Here the mean nearest-neighbour distance, maximum zone-centre phonon frequency without LO shift and minimum optical phonon frequency of 15 crystals of space group R-3m are shown. Each value was calculated in VASP, with PBEsol as the method.

| crystal | mean nearest-neighbour distance (Å) | max. phonon at Γ, no LO shift (cm⁻¹) | min. optical phonon at Γ (cm⁻¹) |
|---|---|---|---|
| Bi2TeSe | 3.07 | 128.86 | 63 |
| Bi4Te3 | 3.09 | 133.14 | 29 |
| Cd2TeSe | 2.88 | 135.50 | 38 |
| LaTlSe2 | 3.07 | 153.25 | 44 |
| Ge2TeSe | 2.84 | 171.16 | -80 |
| K4BrCl3 | 3.15 | 187.63 | 52 |
| Sr2PI | 3.12 | 224.50 | 62 |
| SrCaF4 | 2.38 | 324.21 | 115 |
| Ba2BrN | 2.95 | 346.65 | 62 |
| Sb4C3 | 2.25 | 560.50 | -334 |
| ScGaIn2N4 | 2.23 | 609.15 | 89 |
| Li4NF | 1.99 | 641.94 | -66 |
| Ag2Ge2O3 | 2.08 | 642.11 | -119 |
| Na3LiO2 | 1.97 | 777.56 | -82 |
| BaZnC2O6 | 1.53 | 1417.19 | -110 |

The mean nearest-neighbour distance ranges from 1.53 Å for BaZnC2O6 to 3.15 Å for K4BrCl3. It can be seen that mean nearest-neighbour distance and maximum zone-centre phonon frequency without LO shift mostly run in opposite directions: the crystals with a larger mean nearest-neighbour distance usually have a lower maximum zone-centre phonon frequency without LO shift. The trend does not hold everywhere. Compared with Cd2TeSe, Sr2PI has a larger mean nearest-neighbour distance (3.12 Å against 2.88 Å), but its maximum zone-centre phonon frequency without LO shift is higher (224.50 cm⁻¹ against 135.50 cm⁻¹). Some frequencies in the table are printed with a minus sign. These are imaginary frequencies, and their presence shows that the structure cannot be stable in this form.